### Calculated elastic constant C44, elastic constant C13 and volume per atom for crystals of space group R3m

The table below lists the elastic constant C44, elastic constant C13 and volume per atom of 12 crystals of space group R3m, all calculated with MACE-MPA-0 in MACE 0.3.16.

| crystal | C44 (GPa) | C13 (GPa) | volume per atom (Å³) |
|---|---|---|---|
| LiGaAsI | 10.6 | 17 | 27.626 |
| Zn3Cd2Te3Se2 | 14.7 | 26 | 29.868 |
| LaTlSeS | 16.0 | 23 | 31.473 |
| RbScPBr | 16.4 | 26 | 28.410 |
| Sn4SeS7 | 22.4 | 18 | 24.328 |
| Zn3CdO4 | 25.1 | 80 | 13.461 |
| CdCu3SiSnO8 | 31.6 | 95 | 11.748 |
| YSc2Al2Sb5 | 35.3 | 44 | 25.709 |
| Co2NiRuSi8 | 47.5 | 139 | 13.611 |
| ZrVSiN | 50.5 | 113 | 13.629 |
| TaNbV3Mn | 86.5 | 167 | 14.765 |
| Zr3Ti4N7 | 156.4 | 178 | 10.715 |

The volume per atom spans from 10.715 Å³ for Zr3Ti4N7 up to 31.473 Å³ for LaTlSeS. Crystals with a higher elastic constant C13 tend to have a smaller volume per atom, though the trend is not strict. One pair that goes against the trend is TaNbV3Mn and Zn3CdO4. The elastic constant C13 is 167 GPa for TaNbV3Mn and 80 GPa for Zn3CdO4, while the volume per atom is 14.765 Å³ and 13.461 Å³, so the volume per atom of TaNbV3Mn is larger despite its higher elastic constant C13. The same happens with Zn3Cd2Te3Se2 and Sn4SeS7, where Zn3Cd2Te3Se2 has a higher elastic constant C13 of 26 GPa against 18 GPa for Sn4SeS7 and still ends up with a larger volume per atom, 29.868 Å³ as opposed to 24.328 Å³. For the 3 crystals that contain selenium, the mean volume per atom is 28.556 Å³. The rest of the table averages 17.742 Å³.